Calculated distance to the site's neighbours, change in volume per atom and density of states near the Fermi level of point defects in crystals that contain hafnium

The table lists 6 point defects in crystals that contain hafnium with their distance to the site's neighbours, change in volume per atom and density of states near the Fermi level. All values were calculated with r2SCAN in the unnamed plane-wave code.

| crystal | crystal structure | defect | mean distance to neighbours (Å) | change in volume (%) | DOS within 0.4 eV of the Fermi level (states/eV per atom) |
|---|---|---|---|---|---|
| HfC | rock salt | 12.5% F | 2.424 | 0.68 | 0.219 |
| Hf2Nb3WN6 | P3m1 | 8.33% Ta | 2.183 | -0.02 | 0.295 |
| ZrHfTi2Si8 | Amm2 | Al-doped, cell of 36 atoms | 2.677 | 0.35 | 0.241 |
| ZrHfN2 | P4/mmm | 12.5% Pb, +1% biaxial strain in the (001) plane | 2.402 | 1.23 | 0.289 |
| ZrHfCN | R3m | 12.5% Pb | 2.490 | 2.43 | 0.227 |
| Hf2InN | P6_3/mmc | Zr-doped, cell of 32 atoms | 2.291 | 0.28 | 0.337 |

Of all crystals here, ZrHfCN with 12.5% Pb has the largest change in volume per atom. Its value is 2.43 %. The smallest change in volume per atom belongs to Hf2Nb3WN6 with 8.33% Ta, with -0.02 %. In most cases, a crystal with a higher density of states near the Fermi level has a smaller change in volume per atom. This is a tendency, not a law. HfC with 12.5% F and ZrHfN2 with 12.5% Pb are a counterexample. With 0.289 states/eV per atom against 0.219 states/eV per atom, ZrHfN2 with 12.5% Pb has the higher density of states near the Fermi level. But its change in volume per atom is larger: 1.23 %, against 0.68 % for HfC with 12.5% F.